Here are lattice parameter b, density, mean nearest-neighbour distance and minimum direct gap for 8 crystals of space group Amm2 that contain oxygen. All values come from r2SCAN calculations run in GPAW.

| crystal | b (Å) | density (g/cm³) | mean nearest-neighbour distance (Å) | minimum direct gap (eV) |
|---|---|---|---|---|
| TiSnO3 | 5.656 | 5.6 | 1.92 | 2.092 |
| CaZn3O4 | 7.834 | 4.6 | 1.98 | 1.663 |
| KNbO3 | 5.726 | 4.6 | 2.05 | 3.652 |
| RbNbO3 | 5.898 | 5.4 | 2.06 | 3.940 |
| Sr2TiPbO6 | 5.814 | 6.3 | 2.08 | 2.363 |
| SrHf2SnO6 | 5.827 | 7.7 | 2.11 | 3.810 |
| CaHf2PbO6 | 8.097 | 8.5 | 2.13 | 3.811 |
| BaCaHf2O6 | 8.176 | 7.4 | 2.16 | 4.476 |

Roughly speaking, minimum direct gap follows mean nearest-neighbour distance: a larger mean nearest-neighbour distance mostly goes with a larger minimum direct gap. Not every pair follows it. For SrHf2SnO6 the mean nearest-neighbour distance is 2.11 Å and for RbNbO3 it is 2.06 Å, but the minimum direct gap of SrHf2SnO6 (3.810 eV) is smaller than that of RbNbO3 (3.940 eV).